Calculations with PBE+D3(BJ) in CP2K supplied the minimum direct gaps for the 12 crystals that contain magnesium listed here. The geometries were not optimised in these calculations but taken from an earlier relaxation with r2SCAN. The mean atomic mass in the table is not a result of the calculations. It follows directly from the chemical formula.

| crystal | structure | mean atomic mass (u) | minimum direct gap (eV) |
|---|---|---|---|
| MgCd2HgTe4 | Cm | 120.0 | 0.6 |
| MgCd2HgSe4 | Cm | 95.7 | 0.6 |
| Mg2Hg2SeS3 | R3m | 78.1 | 0.6 |
| MgCd2HgS4 | Cm | 72.2 | 1.1 |
| Sr2MgPb2O7 | P-42_1m | 60.5 | 1.6 |
| Mg3TeSeS | P3m1 | 51.9 | 1.5 |
| Sr2MgSn2O7 | P-42_1m | 45.7 | 2.5 |
| Sr2MgGe2O7 | P-42_1m | 38.1 | 3.9 |
| MgAlInO4 | Imma | 32.9 | 2.7 |
| Sr2MgSi2O7 | P-42_1m | 30.6 | 4.9 |
| Mg2Ge3O8 | C2/m | 30.3 | 3.5 |
| MgSiO3 | P2_1/c | 20.1 | 4.9 |

The minimum direct gap decreases without interruption in the series Sr2MgSi2O7 4.9 eV, Sr2MgGe2O7 3.9 eV, Sr2MgSn2O7 2.5 eV, Sr2MgPb2O7 1.6 eV, in which one element descends through its group. As a rule, though not without exceptions, the mean atomic mass falls as the minimum direct gap rises.

The tendency does not hold everywhere. For Sr2MgPb2O7, the minimum direct gap is 1.6 eV, above the 1.5 eV of Mg3TeSeS, but the mean atomic mass of Sr2MgPb2O7, 60.5 u, is higher than that of Mg3TeSeS, 51.9 u. For the 7 members of the table that contain oxygen, the mean minimum direct gap comes to 3.4 eV. The other crystals reach a mean of 0.9 eV.